### Crystals of space group Cmmm: net spin moment per atom, density of states near the Fermi level and formation energy

Calculations with PBEsol in VASP supply the net spin moment per atom, density of states near the Fermi level and formation energy of the 10 crystals of space group Cmmm shown below.

```
crystal  net moment per atom (μB)  DOS within 0.2 eV of the Fermi level (states/eV per atom)  formation energy (eV/atom)
VNF                          0.33                                                      0.409                      -1.457
BaCu3O4                      0.04                                                      0.348                      -1.171
HfCr3N4                      0.96                                                      0.607                      -0.885
MnCuCl4                      0.67                                                      0.520                      -0.818
Cr4CN3                       0.78                                                      0.735                      -0.359
HfMnGa2                      0.60                                                      0.615                      -0.274
MnFe7                        1.95                                                      1.022                       0.019
Mn7Co                        1.17                                                      1.583                       0.091
CoMo7                        0.21                                                      0.875                       0.095
FeRu                         1.50                                                      1.324                       0.306
```

The net spin moment per atom generally increases with the density of states near the Fermi level. Where the density of states near the Fermi level is higher, the net spin moment per atom is for the most part larger too. The tendency does not hold for CoMo7 and HfCr3N4. With a density of states near the Fermi level of 0.875 states/eV per atom, CoMo7 lies above HfCr3N4 at 0.607 states/eV per atom, yet the net spin moment per atom of CoMo7 is smaller, with 0.21 μB against 0.96 μB. Of the crystals in the table, MnFe7 has the largest net spin moment per atom, at 1.95 μB, and BaCu3O4 the smallest, at 0.04 μB.